**Crystals of space group Pn-3m: calculated lattice parameter a, density and formation energy**

Using the unnamed code, I obtained the lattice parameter a, density and formation energy of 9 crystals of space group Pn-3m at the r2SCAN level. These calculated values are listed in the table. The mean atomic mass follows from the formula and does not depend on the calculations.

| crystal | a (Å) | density (g/cm³) | formation energy (eV/atom) | mean atomic mass (u) |
|---|---|---|---|---|
| Mg3ZnSi2 | 6.2227 | 2.680 | -0.10 | 32.41 |
| Zn3P2 | 5.6464 | 4.761 | -0.08 | 51.62 |
| Cd3P2 | 6.1958 | 5.574 | 0.05 | 79.84 |
| Zn3As2 | 5.8566 | 5.720 | -0.04 | 69.20 |
| Cd2H3F | 5.1942 | 5.850 | -0.25 | 41.14 |
| Zn3Sb2 | 6.2788 | 5.899 | 0.11 | 87.93 |
| Cd2HF3 | 5.3531 | 6.123 | -1.75 | 47.14 |
| Cd3As2 | 6.3805 | 6.228 | -0.01 | 97.41 |
| Al2NiCu5 | 5.7473 | 7.529 | -0.23 | 53.80 |

At 0.11 eV/atom, the formation energy of Zn3Sb2 is the highest in the table. The lowest formation energy, -1.75 eV/atom, belongs to Cd2HF3. The mean atomic mass and the formation energy broadly go together in this table. A higher mean atomic mass usually comes with a higher formation energy. An exception is Cd2HF3: its mean atomic mass of 47.14 u is higher than that of Mg3ZnSi2 (32.41 u), but its formation energy is lower, -1.75 eV/atom compared with -0.10 eV/atom. The series Zn3P2 -0.08 eV/atom, Zn3As2 -0.04 eV/atom, Zn3Sb2 0.11 eV/atom differs only in one element, taken down a group, and the formation energy rises monotonically along it.